Mean nearest-neighbour distance, formation energy and maximum zone-centre phonon frequency without LO shift of crystals of space group R3m that contain nitrogen: calculated values

For each of 17 crystals of space group R3m that contain nitrogen, the table gives the mean nearest-neighbour distance, formation energy and maximum zone-centre phonon frequency without LO shift as calculated with PET-MAD-S 1.6 in UPET.

\begin{tabular}{lrrr}
\hline
crystal & mean nearest-neighbour distance (Å) & formation energy (eV/atom) & max. phonon at Γ, no LO shift (cm⁻¹) \\
\hline
Ag2HN & 1.66 & 0.64 & 3237 \\
MgSiN2 & 1.78 & -1.03 & 1070 \\
ScBN2 & 1.70 & -0.81 & 1029 \\
ZnSiN2 & 1.78 & -0.69 & 1014 \\
Al3GaInN5 & 1.92 & -1.06 & 830 \\
TiAlN2 & 1.92 & -1.51 & 750 \\
TaWCN & 2.15 & -0.44 & 727 \\
MgSnN2 & 2.04 & -0.40 & 697 \\
YScGa2N4 & 2.21 & -1.07 & 675 \\
LaCuNCl & 2.04 & -1.30 & 672 \\
Hf2Nb2C3N & 2.24 & -1.11 & 663 \\
AlAsPN & 2.08 & 0.05 & 651 \\
Hf2Mo2C3N & 2.21 & -0.72 & 626 \\
TiNb4C2N3 & 2.19 & -1.11 & 609 \\
CaScGaN2 & 2.18 & -1.17 & 605 \\
ZrTi2MoN4 & 2.15 & -1.51 & 570 \\
Ba2AuN & 2.92 & -0.70 & 328 \\
\hline
\end{tabular}

The highest maximum zone-centre phonon frequency without LO shift in the table belongs to Ag2HN (3237 cm⁻¹), the lowest to Ba2AuN (328 cm⁻¹). The maximum zone-centre phonon frequency without LO shift and the mean nearest-neighbour distance tend to move in opposite directions in this set. An exception to this is Hf2Nb2C3N. Its maximum zone-centre phonon frequency without LO shift (663 cm⁻¹) is higher than that of ZrTi2MoN4 (570 cm⁻¹), yet its mean nearest-neighbour distance (2.24 Å) is larger than the 2.15 Å of ZrTi2MoN4. Comparing TaWCN with LaCuNCl gives another exception, since for TaWCN a higher maximum zone-centre phonon frequency without LO shift (727 cm⁻¹ against 672 cm⁻¹) comes together with a mean nearest-neighbour distance that is larger (2.15 Å against 2.04 Å).